**Calculated bulk modulus and Young's modulus of crystals of space group C2/m**

The data set covers 10 crystals of space group C2/m. Their bulk modulus and Young's modulus are computed values, from PBE+D3(BJ) calculations run in the unnamed plane-wave code. The column giving mean atomic mass is obtained from each formula and is not an outcome of the calculations.

| crystal | bulk modulus (GPa) | mean atomic mass (u) | Young's modulus (GPa) |
|---|---|---|---|
| MgCdCl4 | 21 | 46.42 | 28 |
| Ga3SeS2 | 33 | 58.71 | 50 |
| ZrPtS4 | 37 | 69.09 | 44 |
| HfSn3Se2S6 | 35 | 73.74 | 53 |
| HfPtS4 | 38 | 83.64 | 52 |
| HfPt3S8 | 43 | 85.02 | 63 |
| BiSbS3 | 37 | 85.38 | 59 |
| PtSnSe2S2 | 38 | 89.31 | 59 |
| ZrHf2Te2S4 | 31 | 92.40 | 54 |
| BiSbTe3 | 38 | 142.71 | 59 |

Across the set, Young's modulus ranges from 28 GPa for MgCdCl4 to 63 GPa for HfPt3S8. Crystals with a higher Young's modulus generally also have a higher mean atomic mass, although the pattern is not without exceptions. The trend does not hold for HfPt3S8 and ZrHf2Te2S4. Although HfPt3S8 has the higher Young's modulus of the two (63 GPa versus 54 GPa), its mean atomic mass of 85.02 u is lower than that of ZrHf2Te2S4 (92.40 u).